Using SevenNet-l3i5 as implemented in SevenNet, we obtain the distance to the site's neighbours and change in volume per atom of 16 point defects in crystals that contain barium, shown in the table.

| crystal | crystal structure | defect | mean distance to neighbours (Å) | change in volume (%) |
|---|---|---|---|---|
| Ba3Sr3Pb2O2 | P-4m2 | 16.7% Ca | 2.54 | −1.1 |
| BaTe | rock salt | Sb-doped, cell of 32 atoms | 3.50 | 0.4 |
| BaWO4 | I4_1/a | Sr-doped, cell of 24 atoms | 2.71 | −3.3 |
| Ba2TiPbO6 | Fm-3m | Sr-doped, cell of 30 atoms | 2.93 | −0.9 |
| BaB6 | Pm-3m | 8.33% Cl | 2.43 | 10.8 |
| BaZrO3 | cubic perovskite | 8.33% N | 2.16 | 0.9 |
| BaSrCa2N2Cl2 | R3m | Se-doped, cell of 32 atoms | 3.04 | 1.3 |
| BaNiS2 | P4/nmm | 25% Fe | 2.33 | 1.2 |
| BaCu4As2 | R-3m | Si-doped, cell of 28 atoms | 2.48 | −0.7 |
| BaSi2 | CdI2 type | 5.56% Ta | 2.72 | −1.6 |
| BaRh2 | cubic Laves | Sr-doped, cell of 24 atoms | 3.29 | −0.8 |
| BaCu2O2 | I4_1/amd | Pb-doped, cell of 30 atoms | 2.46 | 3.5 |
| BaPt5 | P6/mmm | 16.7% La, −1.5% biaxial strain in the (0001) plane | 3.39 | −0.1 |
| BaTi2PbO6 | Imm2 | 12.5% Fe | 2.01 | 0.1 |
| Ba3SrTa2O9 | P6_3/m | Se-doped, cell of 30 atoms | 2.86 | 2.8 |
| Ba3N | P6_3/mcm | 5.56% Ca | 2.30 | −1.4 |

With 3.50 Å, Sb-doped BaTe tops the table in distance to the site's neighbours, and BaTi2PbO6 with 12.5% Fe comes last with 2.01 Å. No consistent trend links the change in volume per atom to the distance to the site's neighbours among the crystals listed.